The table below lists the minimum optical phonon frequency and lattice parameter b of 9 crystals of space group Ccce, calculated with MACE-MPA-0 in MACE 0.3.16.

```
crystal  min. optical phonon at Γ (cm⁻¹)  b (Å)
InAg4                              -38.0  14.67
Ag4Sn                              -49.9  14.60
Ag4Au                              -34.4  13.17
Ag4Pd                              -55.4  12.72
PtPb4                               29.7  12.43
CuSb4                               24.3  12.32
In4Ag                               26.7  12.18
In4Ni                               38.5  11.93
Al4Cu                               60.1  10.66
```

If you compare the lattice parameter b and the minimum optical phonon frequency column, you will see that a larger lattice parameter b mostly goes with a lower minimum optical phonon frequency. InAg4 and Ag4Pd go against this tendency. The lattice parameter b is 14.67 Å for InAg4 and 12.72 Å for Ag4Pd, so it is larger for InAg4, but the minimum optical phonon frequency of InAg4 is higher: -38.0 cm⁻¹ compared with -55.4 cm⁻¹. The table writes imaginary phonon frequencies as negative numbers. Any such entry tells us that this form of the structure is not stable.